Here you find 7 crystals that contain tungsten, each with its density, maximum atomic spin moment and formation energy. These numbers come from PBE calculations run in VASP. Densities from PBE are usually slightly too low, because the volumes it gives are slightly larger than measured.

```
crystal    structure  density (g/cm³)  max. spin moment of an atom (μB)  formation energy (eV/atom)
Co3Ru3WMo       P3m1             12.1                               0.3                      -0.012
MnCo4W3P4         Pm             11.1                               3.0                      -0.484
TiWSn6          C2/m              8.6                               0.5                       0.350
Co2ReWO8          P2              7.8                               2.4                      -1.475
CdCuW2O8          P2              7.5                               0.6                      -1.698
NbVWO6            Cm              6.6                               1.7                      -2.216
Ti3WO8          C2/m              5.7                               0.4                      -2.732
```

On the whole, a higher density tends to come with a higher formation energy. This does not hold for Co3Ru3WMo and TiWSn6. The density of Co3Ru3WMo is higher (12.1 g/cm³ against 8.6 g/cm³), but its formation energy of -0.012 eV/atom is lower than the 0.350 eV/atom of TiWSn6. TiWSn6 has the highest formation energy of all entries (0.350 eV/atom), while Ti3WO8 has the lowest (-2.732 eV/atom).